Calculated band gaps of crystals that contain oxygen

Calculations with vdW-DF-C09 in SIESTA 5.4.2 gave the band gaps shown below for 9 crystals that contain oxygen. Before these calculations, all structures had been relaxed with PBE. The column for mean atomic mass follows directly from each formula and involves no calculation of the crystal.

| crystal | band gap (eV) | mean atomic mass (u) |
|---|---|---|
| TaIrO4 (Cmmm) | 0.00 | 72.86 |
| Ta3VO8 (Cmmm) | 0.00 | 60.15 |
| TiFeO3 (R-3) | 0.00 | 30.34 |
| CdSn2O3 (C2/m) | 1.03 | 66.30 |
| La2YAl3O9 (P-3m1) | 3.14 | 39.44 |
| ZrGeO4 (P4/nbm) | 3.35 | 37.98 |
| Sc2O3 (R-3c) | 4.12 | 27.58 |
| SiO2 (P6_222) | 5.53 | 20.03 |
| SiO2 (P3_221) | 5.63 | 20.03 |

Most crystals with a higher mean atomic mass show a smaller band gap. One exception is CdSn2O3 against TiFeO3: CdSn2O3 has the higher mean atomic mass (66.30 u against 30.34 u), yet its band gap is larger (1.03 eV against 0.00 eV).